For 12 films with (010) faces that contain nitrogen, the table gives the work function, surface energy, mean nearest-neighbour distance and band gap. These are calculated values, obtained with r2SCAN in VASP 6.6.1.

```
crystal	crystal structure	film	work function (eV)	surface energy (J/m²)	mean nearest-neighbour distance (Å)	band gap (eV)
Nb3CN2(010)	Amm2	4.6 Å	4.11	3.3	2.015	0.00
Ta2MoCN2(010)	Amm2	9.1 Å	4.50	3.6	2.031	0.00
Ti2Mo2CN(010)	Imm2	4.2 Å	3.76	2.0	2.046	0.00
ScTi2N3(010)	Immm	8.6 Å	2.44	1.4	2.079	0.00
HfTi4N5(010)	Immm	8.6 Å	2.48	1.6	2.080	0.00
HfTiN2(010)	Pmmn	6.6 Å	2.32	1.6	2.124	0.00
HfTiN(010)	Cmmm	14.9 Å	3.60	2.8	2.128	0.00
TaNbN2(010)	Pmm2	7.3 Å	4.36	3.3	2.142	0.00
ZrNb2CN2(010)	Immm	4.5 Å	2.80	1.4	2.158	0.00
Zr2Hf3N5(010)	Immm	9.0 Å	2.08	1.7	2.181	0.00
Hf4NbC3N2(010)	Imm2	9.0 Å	2.91	1.7	2.182	0.00
Hf4CN(010)	Cmmm	3.8 Å	3.69	2.3	2.208	0.00
```

- As a rough rule in this set, the larger the work function, the higher the surface energy, with some pairs breaking the pattern.
- A case that breaks the pattern is ZrNb2CN2(010). Its work function of 2.80 eV is larger than the 2.08 eV of Zr2Hf3N5(010), and yet its surface energy, at 1.4 J/m², is lower than the 1.7 J/m² of Zr2Hf3N5(010).
- The same kind of exception appears for Ti2Mo2CN(010) and HfTiN(010). The work function of Ti2Mo2CN(010) is larger (3.76 eV against 3.60 eV for HfTiN(010)), and still its surface energy is lower, with 2.0 J/m² compared with 2.8 J/m².